Table of formation energy and estimated Vickers hardness for crystals that contain antimony

Below you find the formation energy and estimated Vickers hardness of 8 crystals that contain antimony. None of these values were measured. They were calculated with SevenNet-0 in SevenNet 0.13.0.

| crystal | structure | formation energy (eV/atom) | estimated Vickers hardness (GPa) |
|---|---|---|---|
| Al2Ga5SbAs6 | R3m | -0.3392 | 3.6 |
| AlGaSbP | Pm | -0.2912 | 3.3 |
| Ga3SbAs2 | P3m1 | -0.2584 | 2.8 |
| Al4Sb3As | Cm | -0.2496 | 2.9 |
| Al2Ga2Sb3P | Pm | -0.2125 | 2.8 |
| In4SbAsP2 | P-42m | -0.1637 | 2.4 |
| In2SbP | P-4m2 | -0.1224 | 1.9 |
| In2SbP | R3m | -0.1211 | 1.8 |

A pattern appears when we sort by formation energy. As the formation energy becomes higher, the estimated Vickers hardness mostly becomes lower. Some crystals may break the pattern. Not every crystal follows this trend. Compare Al4Sb3As with Ga3SbAs2. Al4Sb3As has the higher formation energy of the two, -0.2496 eV/atom against -0.2584 eV/atom. Yet its estimated Vickers hardness is higher, 2.9 GPa against 2.8 GPa. Now split the table into two groups. 3 crystals contain indium. Their mean formation energy is -0.1357 eV/atom. The remaining crystals have a mean formation energy of -0.2702 eV/atom. Which crystal has the highest formation energy? The answer is In2SbP (R3m), with -0.1211 eV/atom. The lowest formation energy is found for Al2Ga5SbAs6, with -0.3392 eV/atom. Not every crystal here has been made. Some exist only on paper, and calculations of this kind cannot tell us which ones can be.